The table below lists the minimum direct gap, density and mean nearest-neighbour distance of 8 crystals that contain chlorine, which I calculated with r2SCAN in VASP 6.6.1. The mean atomic mass in the table is not a calculated result. It follows from the formula.

```
crystal     structure  minimum direct gap (eV)  density (g/cm³)  mean nearest-neighbour distance (Å)  mean atomic mass (u)
CsKScAgCl6      F-43m                      3.6            3.187                               2.7479                    54
Li2ClF         P4/mmm                      7.3            2.236                               2.2912                    17
KCl         CsCl type                      6.0            2.314                               3.2631                    37
InCl        rock salt                      1.6            3.841                               3.1906                    75
K4NaCl5          I4/m                      5.8            2.023                               2.9714                    36
K3PCl6          Fm-3m                      3.2            2.003                               2.7260                    36
Na2ClF         P4/mmm                      6.2            2.360                               2.5923                    25
Na5BrCl4         R-3m                      5.1            2.485                               2.8121                    34
```

On the whole, the mean atomic mass is higher where the mean nearest-neighbour distance is larger. One pair that does not fit is K4NaCl5 (mean nearest-neighbour distance 2.9714 Å, mean atomic mass 36 u) and CsKScAgCl6 (mean nearest-neighbour distance 2.7479 Å, mean atomic mass 54 u). The mean nearest-neighbour distance of K4NaCl5 is larger, and still its mean atomic mass is lower. KCl has the largest mean nearest-neighbour distance in the table, 3.2631 Å, and Li2ClF has the smallest mean nearest-neighbour distance, 2.2912 Å.